Calculated minimum direct gaps for a set of crystals of space group P3m1

SIESTA calculations with LDA give the minimum direct gaps of the 7 crystals of space group P3m1 listed here. Geometries come from an earlier relaxation with PBEsol. The column of mean atomic mass follows directly from each formula.

<table>
<tr><th>crystal</th><th>minimum direct gap (eV)</th><th>mean atomic mass (u)</th></tr>
<tr><td>GaAlAs2</td><td>0.8</td><td>61.6</td></tr>
<tr><td>AlGa5P6</td><td>1.3</td><td>46.8</td></tr>
<tr><td>AlGa5N6</td><td>2.3</td><td>38.3</td></tr>
<tr><td>Al5InN6</td><td>1.7</td><td>27.8</td></tr>
<tr><td>AlGa5As6</td><td>0.5</td><td>68.8</td></tr>
<tr><td>YScAlN3</td><td>1.4</td><td>33.8</td></tr>
<tr><td>Si3Ge</td><td>0.6</td><td>39.2</td></tr>
</table>

A higher mean atomic mass tends to go with a smaller minimum direct gap. One departure: GaAlAs2 exceeds Si3Ge in mean atomic mass (61.6 u against 39.2 u), while its minimum direct gap of 0.8 eV is larger than the 0.6 eV of Si3Ge.